### Calculated density, volume per atom and formation energy of crystals with the zinc-blende structure

This table presents the density, volume per atom and formation energy of 14 crystals with the zinc-blende structure. The values were computed with PET-MAD-S 1.6+D3(BJ) using UPET 0.3.1. The mean atomic mass is not a result of the calculations but follows directly from the chemical formula.

```
crystal  mean atomic mass (u)  density (g/cm³)  volume per atom (Å³)  formation energy (eV/atom)
SiC                        20             3.25                  10.2                       −0.37
GaN                        42             6.17                  11.3                       −0.72
BeS                        21             2.40                  14.2                       −1.29
InN                        64             6.92                  15.4                       −0.15
CuCl                       49             4.38                  18.8                       −0.55
ZnS                        49             4.20                  19.3                       −1.06
CuBr                       72             5.39                  22.1                       −0.43
GaAs                       72             5.35                  22.4                       −0.44
AlAs                       51             3.75                  22.6                       −0.60
ZnTe                       96             5.73                  28.0                       −0.57
GaSb                       96             5.60                  28.4                       −0.21
AlSb                       74             4.24                  29.1                       −0.22
InSb                      118             5.71                  34.4                       −0.21
BaS                        85             3.31                  42.5                       −2.20
```

Of all the entries, BaS shows the largest volume per atom (42.5 Å³) and SiC the smallest (10.2 Å³). As a rule, those crystals whose volume per atom is larger also have a mean atomic mass that is higher. Not every pair follows the trend. ZnS, whose volume per atom is larger than that of InN (19.3 Å³ versus 15.4 Å³), has a mean atomic mass of 49 u, which is lower than the 64 u found for InN. Splitting the table into the 3 crystals that contain antimony and the remainder gives mean volumes per atom of 30.6 Å³ and 20.6 Å³, respectively. Descending one group, as in AlSb 29.1 Å³, GaSb 28.4 Å³, InSb 34.4 Å³, the volume per atom neither rises nor falls consistently.